Computed band gaps for crystals that contain chlorine

This table holds calculated band gaps for 11 crystals that contain chlorine, obtained with WC in SIESTA. All structures had first been relaxed with PBE. The mean atomic mass needed no calculation beyond the formula.

| crystal | structure | mean atomic mass (u) | band gap (eV) |
|---|---|---|---|
| MgNiPCl | I-4m2 | 37.36 | 0.0 |
| MgCoPCl | I-4m2 | 37.42 | 0.0 |
| BiSbN2Cl2 | Cmmm | 71.61 | 0.0 |
| MgCuPCl | I-4m2 | 38.57 | 0.0 |
| CsCuAuCl3 | Ama2 | 83.30 | 1.2 |
| Cs2YAuCl6 | Fm-3m | 76.44 | 2.2 |
| Rb2YAuCl6 | Fm-3m | 66.95 | 2.2 |
| LaClO | P4/nmm | 63.45 | 4.1 |
| BaCl2 | P-62m | 69.41 | 4.7 |
| CsK3Cl4 | R-3m | 49.00 | 5.0 |
| Ca2ClF3 | R3m | 28.77 | 5.9 |

Across the table, the 3 crystals that contain phosphorus had a mean band gap of 0.0 eV, and the others one of 3.2 eV. The mean atomic mass and the band gap did not appear to be related in any clear way here. WC usually gives band gaps below the measured ones.